Below are the volume per atom and density of 10 crystals that contain hafnium. None of these numbers are measured. They come from PET-OMAD-S calculations done in UPET 0.3.1.

```
crystal,volume per atom (Å³),density (g/cm³)
Zr2Hf3C2N3 (R3m),11.9,10.9
Zr2HfCN2 (C2/c),12.0,9.3
BaHfAl2O6 (P4/mmm),10.4,7.5
ZrHf2CN2 (C2),11.8,11.4
HfTiTaN3 (P3m1),10.4,12.0
Zr4HfO10 (Immm),10.8,7.2
HfAlTlAs2 (P-4m2),25.9,7.2
HfSiO4 (P-4m2),10.0,7.5
Hf2TlC (P6_3/mmc),17.4,13.7
ZrHfNbN3 (P-3m1),11.2,10.0
```

Looking at the volume per atom, the range runs from 10.0 Å³ for HfSiO4 up to 25.9 Å³ for HfAlTlAs2. The density does not say much about the volume per atom here. The two do not follow any clear pattern. Density is the mean atomic mass divided by the volume per atom. With the mass in u and the volume in Å³, multiply by 1.6605 to get g/cm³.